### A table of maximum gap near the Fermi level, distance to the site's neighbours and change in volume per atom for point defects in crystals that contain carbon

We look at 13 point defects in crystals that contain carbon in this table. The columns hold the maximum gap near the Fermi level, distance to the site's neighbours and change in volume per atom. Every value was calculated with the unnamed plane-wave code using PBEsol.

```
crystal  crystal structure                                                               defect  max. gap near the Fermi level (eV)  mean distance to neighbours (Å)  change in volume (%)
SiC                 P6_3mc                                                             4.17% Ge                                 0.3                            2.154                   3.4
Mg2C          antifluorite                                                              2.5% Se                                 0.5                            2.368                   1.9
HfSiC2                  Cm                                            N-doped, cell of 32 atoms                                 0.6                            2.022                  -2.0
Si3SnC4               P3m1  B-doped, −1.5% biaxial strain in the (0001) plane, cell of 32 atoms                                 0.9                            1.943                   0.9
TiSiC2                 R3m   Sb-doped, −1% biaxial strain in the (0001) plane, cell of 64 atoms                                 1.2                            2.094                   0.8
HfSi7C8                 Pm                                                              12.5% N                                 1.2                            1.934                  -0.9
Al4CO4              Cmc2_1                                                              12.5% S                                 1.8                            2.205                   5.0
CuBC4N4              P-43m                                           Pb-doped, cell of 40 atoms                                 1.9                            2.528                   5.4
CdCN2                 R-3m                                            B-doped, cell of 64 atoms                                 2.2                            1.343                  -0.1
C                 P6_3/mmc                                           Ga-doped, cell of 72 atoms                                 2.4                            1.798                   2.6
KCSN                  Pbcm                                            P-doped, cell of 32 atoms                                 2.7                            1.597                   4.2
CN                    Pnnm                                            B-doped, cell of 32 atoms                                 3.3                            1.539                   1.3
CaCO3                 R-3c                                            F-doped, cell of 40 atoms                                 4.4                            1.513                   0.4
```

Which crystal has the largest maximum gap near the Fermi level? It is F-doped CaCO3, at 4.4 eV. The smallest belongs to SiC with 4.17% Ge, at 0.3 eV. The maximum gap near the Fermi level and the distance to the site's neighbours tend to move in opposite directions in this table. A crystal with a larger maximum gap near the Fermi level will most often have a smaller distance to the site's neighbours. A few may break the pattern. The trend does not hold for every pair. Compare Pb-doped CuBC4N4 with N-doped HfSiC2. The maximum gap near the Fermi level of Pb-doped CuBC4N4 is 1.9 eV, that of N-doped HfSiC2 is 0.6 eV. But the distance to the site's neighbours of Pb-doped CuBC4N4 is larger, at 2.528 Å against 2.022 Å. Look at the 5 crystals that contain silicon. On average their maximum gap near the Fermi level is 0.8 eV. For all the others it is 2.4 eV.